This section reports the formation energy and mean nearest-neighbour distance of 8 crystals of four elements. The values were calculated with VASP 6.6.1, using r2SCAN+rVV10.

| crystal | formation energy (eV/atom) | mean nearest-neighbour distance (Å) |
|---|---|---|
| ScGeBi3Te7 (P3m1) | -0.456 | 3.0000 |
| Hg4SnTeS4 (R3m) | -0.177 | 2.7562 |
| HfAlIrRu (F-43m) | -1.071 | 2.6989 |
| InGe2SbSe5 (R3m) | -0.327 | 2.6920 |
| Co2P2Se3S3 (R3) | -0.296 | 2.2212 |
| MgZn2Sn3O6 (P4mm) | -1.543 | 2.0888 |
| MgGe4SnO6 (Pmm2) | -1.453 | 1.9718 |
| ScAl4GaN6 (P3m1) | -1.549 | 1.9084 |

Of the crystals listed, ScGeBi3Te7 has the largest mean nearest-neighbour distance, 3.0000 Å, and ScAl4GaN6 has the smallest mean nearest-neighbour distance, 1.9084 Å. A broad positive relation between formation energy and mean nearest-neighbour distance is observed: a higher formation energy mostly goes with a larger mean nearest-neighbour distance. A counterexample is Co2P2Se3S3, whose formation energy (-0.296 eV/atom) is higher than that of ScGeBi3Te7 (-0.456 eV/atom) but whose mean nearest-neighbour distance (2.2212 Å) is smaller than the value for ScGeBi3Te7 (3.0000 Å).